Consider the following 11 crystals of space group I4/mcm. Their density and minimum direct gap were calculated using the unnamed code at the r2SCAN level, and the results are given in the table. We should add that the mean atomic mass comes from the formula of each crystal rather than from the calculations.

| crystal | density (g/cm³) | minimum direct gap (eV) | mean atomic mass (u) |
|---|---|---|---|
| ZnPbTe2 | 7.652 | 0.3 | 131.94 |
| HgPbS2 | 8.499 | 0.5 | 117.98 |
| InTlTe2 | 6.994 | 1.1 | 143.60 |
| InTlS2 | 6.087 | 1.2 | 95.83 |
| KBa4Sb3O | 4.869 | 1.4 | 107.74 |
| RbInTe2 | 5.056 | 1.7 | 113.87 |
| GaBiO3 | 9.426 | 2.0 | 65.34 |
| AlBiO3 | 8.810 | 2.2 | 56.79 |
| RbInS2 | 3.966 | 2.7 | 66.10 |
| LaScO3 | 5.839 | 3.7 | 46.37 |
| SrZrO3 | 5.413 | 4.3 | 45.37 |

The minimum direct gap is largest for SrZrO3 (4.3 eV) and smallest for ZnPbTe2 (0.3 eV). The minimum direct gap and the mean atomic mass broadly move in opposite directions: the crystals with a larger minimum direct gap are, for the most part, those with a lower mean atomic mass. This does not hold for every pair. Although the minimum direct gap of RbInTe2 (1.7 eV) is larger than that of InTlS2 (1.2 eV), the mean atomic mass of RbInTe2 is higher: 113.87 u against 95.83 u. Averaged over the 5 crystals that contain oxygen, the minimum direct gap comes to 2.7 eV, compared with 1.2 eV for the rest.